We calculate the volume per atom and density of 10 crystals that contain oxygen with PET-OMAD-S, using UPET, and collect the results in the table below. Unlike the other columns, the mean atomic mass comes from the chemical formula, not from a calculation.

```
crystal,structure,mean atomic mass (u),volume per atom (Å³),density (g/cm³)
KTaO3,R-3,54,15.097,5.90
Hf3SiO8,Pmmm,58,9.942,9.63
SnPbO3,P4mm,75,13.734,9.04
GePbO4,I4_1md,57,11.805,8.06
W3O8,Cmmm,62,11.449,8.96
Ba2TaBiO6,Fm-3m,76,15.757,8.02
ZrHfTi2O8,C222,41,12.643,5.40
Ca4SnPbO8,P2/m,44,13.295,5.48
LaCuSO,P4/nmm,63,16.322,6.37
Zn2CdO3,Imm2,49,13.068,6.17
```

Sort the table by mean atomic mass, and the density mostly increases along with it. The tendency breaks for Ba2TaBiO6 and Hf3SiO8. With 76 u against 58 u, the mean atomic mass of Ba2TaBiO6 is higher, yet its density (8.02 g/cm³) is lower than that of Hf3SiO8 (9.63 g/cm³). Why is Ba2TaBiO6 less dense than Hf3SiO8 when its atoms weigh more? Its atoms occupy 15.757 Å³ each, while those of Hf3SiO8 occupy 9.942 Å³, and this more than makes up for the extra mass.